**Calculation record: defect formation energy and maximum atomic spin moment of point defects in crystals that contain oxygen**

Listed below are 9 point defects in crystals that contain oxygen with their defect formation energy and maximum atomic spin moment, calculated in the unnamed plane-wave code at the PBEsol level.

| crystal | crystal structure | defect | defect formation energy (eV) | max. spin moment of an atom (μB) |
|---|---|---|---|---|
| NbVO4 | Imm2 | O interstitial, cell of 25 atoms | -1.212 | 0.997 |
| ZrHf3O8 | Pmm2 | Hf vacancy (site 1 of 2), cell of 23 atoms | 16.576 | 0.588 |
| ZrTi3O8 | P2/m | O vacancy (site 2 of 4), cell of 47 atoms | 4.725 | 0.174 |
| Mg3MnZn2O6 | P3m1 | Mg-on-Zn antisite (site 2 of 2), cell of 36 atoms | -2.390 | 3.824 |
| EuO | rock salt | Eu vacancy, cell of 31 atoms | -3.714 | 6.493 |
| Al2Ga2GeO8 | C2/m | Ga vacancy, cell of 25 atoms | 9.535 | 0.558 |
| NiWO4 | P2/c | Ni vacancy, cell of 23 atoms | 2.373 | 1.175 |
| MgCoO2 | Pc | Mg interstitial, cell of 33 atoms | -1.625 | 2.175 |
| GaInCu2O4 | C2/m | Ga vacancy, cell of 31 atoms | 5.697 | 0.243 |

The defect formation energy ranges from -3.714 eV for the Eu vacancy in EuO to 16.576 eV for the Hf vacancy in ZrHf3O8. The maximum atomic spin moment and the defect formation energy tend to move in opposite directions: where the maximum atomic spin moment is larger, the defect formation energy is mostly lower. The tendency does not hold for the Hf vacancy in ZrHf3O8 compared with the O vacancy in ZrTi3O8. Although the maximum atomic spin moment of the Hf vacancy in ZrHf3O8 is larger, at 0.588 μB against 0.174 μB, its defect formation energy of 16.576 eV is higher than the 4.725 eV of the O vacancy in ZrTi3O8. The energies listed are for neutral defects, taking the pure elements as the source and sink of atoms.